The following table gives the calculated estimated Vickers hardness and Poisson's ratio of 8 crystals that contain gallium. The calculations were carried out with PBE in VASP.

```
crystal,estimated Vickers hardness (GPa),Poisson's ratio
AlGaIn2As3P (Pmm2),5,0.26
AlGa2SbAs2 (I-4m2),5,0.24
Ga3BAs4 (P-43m),7,0.22
Ga4AsP3 (P-43m),7,0.23
Al2GaSbAs2 (I-4m2),5,0.25
GaIn3Sb4 (Cm),3,0.27
AlGaSbP (Pmm2),6,0.25
GaAs (P4/mmm),2,0.37
```

Of all entries, the Poisson's ratio of GaAs is the highest, with 0.37. The Poisson's ratio of Ga3BAs4 is the lowest, with 0.22. As a rule, though not without exceptions, the crystals with the higher estimated Vickers hardnesses are those with the lower Poisson's ratios. The tendency does not hold for AlGaSbP and AlGa2SbAs2. Here AlGaSbP has the higher estimated Vickers hardness (6 GPa, against 5 GPa for AlGa2SbAs2), but its Poisson's ratio, 0.25, is higher than the 0.24 found for AlGa2SbAs2.